**Minimum direct gap and electron affinity of films that contain tellurium**

The table below lists the minimum direct gap and electron affinity of 10 films that contain tellurium, all calculated with PBE in GPAW. The crystal structures used here had been relaxed beforehand with another method, PBEsol.

\begin{tabular}{lrrrr}
\hline
crystal & crystal structure & film & minimum direct gap (eV) & electron affinity (eV) \\
\hline
MgHg2Te2S(100) & Imm2 & 4.5 Å & 1.114 & 4.115 \\
GeTe(11-20) & R3m & 6.2 Å & 0.743 & 4.101 \\
ScAlTeC(11-20) & R3m & 15.2 Å & 0.554 & 4.018 \\
In2TeC(11-20) & R3m & 7.9 Å & 0.764 & 3.972 \\
LiScTe2(11-20) & R3m & 4.6 Å & 1.700 & 3.776 \\
InAuTe2(11-20) & R3m & 4.5 Å & 1.425 & 3.726 \\
Sn2TeSe(11-20) & R-3m & 4.3 Å & 1.154 & 3.665 \\
Sn2TeS(010) & Cm & 4.3 Å & 1.354 & 3.609 \\
CsInTe3(010) & P2\_1/c & 13.3 Å & 1.242 & 3.000 \\
Mg2Zn2Te3S(010) & Cm & 4.3 Å & 3.000 & 2.798 \\
\hline
\end{tabular}

The minimum direct gap is largest for Mg2Zn2Te3S(010), at 3.000 eV, and smallest for ScAlTeC(11-20), at 0.554 eV. There is a general tendency for the minimum direct gap to be smaller in crystals whose electron affinity is larger, even if not every pair follows it. LiScTe2(11-20) and CsInTe3(010) go against this tendency. LiScTe2(11-20) has the larger electron affinity (3.776 eV against 3.000 eV), yet its minimum direct gap is larger: 1.700 eV against 1.242 eV. Averaging the minimum direct gap over the 3 crystals that contain sulfur gives 1.823 eV, compared with 1.083 eV for the rest.